# Crystals that contain manganese: minimum optical phonon frequency and density

Calculated minimum optical phonon frequency and density of 9 crystals that contain manganese (SevenNet-0+D3(BJ), SevenNet 0.13.0).

```
crystal      structure  min. optical phonon at Γ (cm⁻¹)  density (g/cm³)
RbKMnF4           I4mm                               77             3.45
CsLiMn3O6           C2                             -124             4.46
Mn2Cd2Te3Se         Cm                               28             5.34
KLiMn3O6            C2                             -172             3.77
MnZnCd2Te4          Cm                               28             5.60
MnCdTe2            R3m                               26             5.41
RbLiMn3O6           C2                             -150             4.19
MnCdSe2            R3m                               36             5.05
MnCdS2             R3m                               54             4.16
```

The minimum optical phonon frequency does not follow the density in any clear way here. The series MnCdS2 4.16 g/cm³, MnCdSe2 5.05 g/cm³, MnCdTe2 5.41 g/cm³ changes one element down a group, and the density grows with each step. The density is highest for MnZnCd2Te4 (5.60 g/cm³) and lowest for RbKMnF4 (3.45 g/cm³). The table gives imaginary frequencies as negative values. Any such value means that the structure is not stable in this form. Some of these crystals exist only on paper, and calculations of this kind do not show which can be made.